The following mean nearest-neighbour distance and band gap values were obtained from VASP 6.6.1 calculations with PBE. The set comprised 8 films with (11-20) faces.

| crystal | crystal structure | film | mean nearest-neighbour distance (Å) | band gap (eV) |
|---|---|---|---|---|
| Ga2SbAs(11-20) | R3m | 4.2 Å | 2.495 | 1.19 |
| CoPtSeO(11-20) | R3m | 9.4 Å | 2.036 | 0.00 |
| Mg5Se2S3(11-20) | R3m | 6.2 Å | 2.432 | 2.86 |
| Si2GeC(11-20) | P3m1 | 5.2 Å | 2.054 | 0.00 |
| In5AsP4(11-20) | R3m | 4.2 Å | 2.525 | 1.77 |
| AgSbTeSe(11-20) | P3m1 | 6.4 Å | 2.677 | 0.17 |
| Ni2Ru2SiGe(11-20) | P3m1 | 4.1 Å | 2.425 | 0.00 |
| Al4CoRh(11-20) | R-3m | 8.1 Å | 2.414 | 0.00 |

The mean nearest-neighbour distance ranged from 2.036 Å for CoPtSeO(11-20) to 2.677 Å for AgSbTeSe(11-20). Crystals with a larger mean nearest-neighbour distance generally had a larger band gap as well. Against the tendency, AgSbTeSe(11-20) shows a larger mean nearest-neighbour distance than Mg5Se2S3(11-20) (2.677 Å vs. 2.432 Å), while its band gap is smaller (0.17 eV vs. 2.86 eV).